The table lists the mean nearest-neighbour distance and surface energy of 9 films with (110) faces, calculated with PET-OMAD-S+D3(BJ) in UPET.

```
crystal       crystal structure    film  mean nearest-neighbour distance (Å)  surface energy (J/m²)
AlN(110)            zinc blende   4.7 Å                                1.819                   2.89
GaN(110)            zinc blende   9.5 Å                                1.899                   2.31
HfC(110)            zinc blende   8.9 Å                                2.115                   2.43
CuInS2(110)               I-42d   5.8 Å                                2.265                   0.75
AlP(110)            zinc blende   5.8 Å                                2.327                   1.34
ZnBeTe2(110)              I-42d   8.3 Å                                2.430                   0.68
Cd2SeS(110)               I-42d   8.4 Å                                2.494                   0.60
AlSb(110)           zinc blende  15.2 Å                                2.630                   0.86
CdTe(110)           zinc blende   6.9 Å                                2.755                   0.49
```

Of all entries, CdTe(110) reaches the largest mean nearest-neighbour distance (2.755 Å), while AlN(110) stays at the smallest (1.819 Å). Crystals with a higher surface energy mostly have a smaller mean nearest-neighbour distance. AlSb(110) breaks the pattern relative to ZnBeTe2(110). Its surface energy is higher (0.86 J/m² against 0.68 J/m²), and still its mean nearest-neighbour distance is larger (2.630 Å against 2.430 Å).